Table of gap between filled and empty levels and maximum atomic spin moment for a set of point defects in crystals that contain fluorine

This table brings together the gap between filled and empty levels and maximum atomic spin moment of 10 point defects in crystals that contain fluorine. The numbers come from calculations with LDA in SIESTA. Before these calculations, all structures had been relaxed with PBEsol.

| crystal | crystal structure | defect | gap between filled and empty levels (eV) | max. spin moment of an atom (μB) |
|---|---|---|---|---|
| NaPF6 | R-3 | Na vacancy, cell of 31 atoms | 0.000 | 0.1 |
| CdPtF6 | R-3 | F vacancy, cell of 31 atoms | 0.707 | 0.7 |
| MgF2 | P4_2/mnm | Se-doped, −1% biaxial strain in the (001) plane, cell of 24 atoms | 0.148 | 0.7 |
| CaZnF4 | Cmmm | Ag-doped, cell of 24 atoms | 0.000 | 0.5 |
| BaSrLi2F6 | P4/mmm | 12.5% Cd | 0.134 | 0.3 |
| PbF2 | R-3m | Se-doped, −3% biaxial strain in the (111) plane, cell of 24 atoms | 0.000 | 0.5 |
| CsKAs2F12 | P-1 | 25% Si | 0.036 | 0.2 |
| LiF | rock salt | F vacancy, cell of 53 atoms | 0.999 | 0.1 |
| MnNiF4 | Cmmm | Cu-doped, cell of 24 atoms | 0.000 | 4.4 |
| Rb2KAlF6 | Fm-3m | Hg-doped, cell of 40 atoms | 0.204 | 0.5 |

The maximum atomic spin moment does not follow the gap between filled and empty levels in any obvious way here.